## Calculated shear modulus and lattice parameter b of crystals of space group Cmc2_1 that contain oxygen

Each row of the table belongs to one of 7 crystals of space group Cmc2_1 that contain oxygen and gives shear modulus and lattice parameter b, calculated with PBEsol in Quantum ESPRESSO.

| crystal | shear modulus (GPa) | b (Å) |
|---|---|---|
| Cu2SiO3 | 20.24 | 5.16 |
| Li2PbO3 | 22.55 | 5.63 |
| Li2SnO3 | 27.77 | 5.60 |
| Ti2N2O | 28.06 | 5.98 |
| Si2As2O | 30.10 | 6.31 |
| Al2O3 | 43.13 | 5.54 |
| Si2N2O | 92.52 | 5.52 |

- With 92.52 GPa, Si2N2O has the highest shear modulus in the table, while Cu2SiO3 has the lowest, 20.24 GPa.
- The shear modulus does not follow the lattice parameter b in any clear way across these crystals.
- With a lattice parameter b of 5.54 Å and 5.52 Å, Al2O3 and Si2N2O are close, but their shear modulus differs clearly, 43.13 GPa against 92.52 GPa.